Maximum atomic spin moments in crystals of space group Fm-3m that contain oxygen

This table gives calculated values of the maximum atomic spin moments for 10 crystals of space group Fm-3m that contain oxygen. The calculations were carried out with PBE in CP2K 2026.2. Structural relaxation was done separately, with PBEsol, before the properties were calculated. The mean atomic mass is not a result of the calculations. It follows directly from the chemical formula.

| crystal | max. spin moment of an atom (μB) | mean atomic mass (u) |
|---|---|---|
| Ca2TiMnO6 | 2.640 | 27.9 |
| Ba2NbFeO6 | 4.144 | 51.9 |
| Sr2CuSbO6 | 1.001 | 45.7 |
| Ba2NiWO6 | 1.646 | 61.3 |
| TaRuSn2O6 | 0.761 | 61.5 |
| Ba2TiMnO6 | 2.702 | 47.3 |
| TiMnPb2O6 | 2.668 | 61.3 |
| Ba2FeWO6 | 3.824 | 61.0 |
| Sr2TiMnO6 | 2.659 | 37.4 |
| Sr2FeCuO6 | 0.000 | 39.1 |

In this set, Ba2NbFeO6 stands at the top in maximum atomic spin moment, with 4.144 μB, and Sr2FeCuO6 at the bottom, with 0.000 μB. Sorting the crystals by mean atomic mass reveals no consistent pattern in their maximum atomic spin moment. Although TaRuSn2O6 and TiMnPb2O6 are almost equal in mean atomic mass, at 61.5 u and 61.3 u, their maximum atomic spin moment differs markedly: 0.761 μB against 2.668 μB. Grouping the table shows a difference in maximum atomic spin moment: a mean of 3.079 μB for the 4 crystals that contain barium, and 1.621 μB for the rest.